This covers 10 crystals of space group P3m1 that contain phosphorus. For each one the table gives estimated Vickers hardness, elastic constant C12 and mean nearest-neighbour distance, calculated with r2SCAN in VASP.

```
crystal	estimated Vickers hardness (GPa)	C12 (GPa)	mean nearest-neighbour distance (Å)
Al2GaP3	8	54	2.366
AlIn2AsP2	6	45	2.478
In2AsP	5	45	2.582
Al4SbAs2P	6	48	2.456
B2PN	30	102	1.697
In3SbP2	4	37	2.599
In2BAsP2	3	70	2.295
Al3SbP2	7	45	2.415
Al3P2N	8	70	2.129
B3P2N	23	136	1.773
```

The mean nearest-neighbour distance ranges from 1.697 Å for B2PN to 2.599 Å for In3SbP2. Elastic constant C12 and mean nearest-neighbour distance tend to go opposite ways. Where the elastic constant C12 is higher, the mean nearest-neighbour distance is usually smaller. Al3SbP2 and Al4SbAs2P are a counterexample. With 48 GPa against 45 GPa, Al4SbAs2P has the higher elastic constant C12. But its mean nearest-neighbour distance is larger: 2.456 Å, against 2.415 Å for Al3SbP2.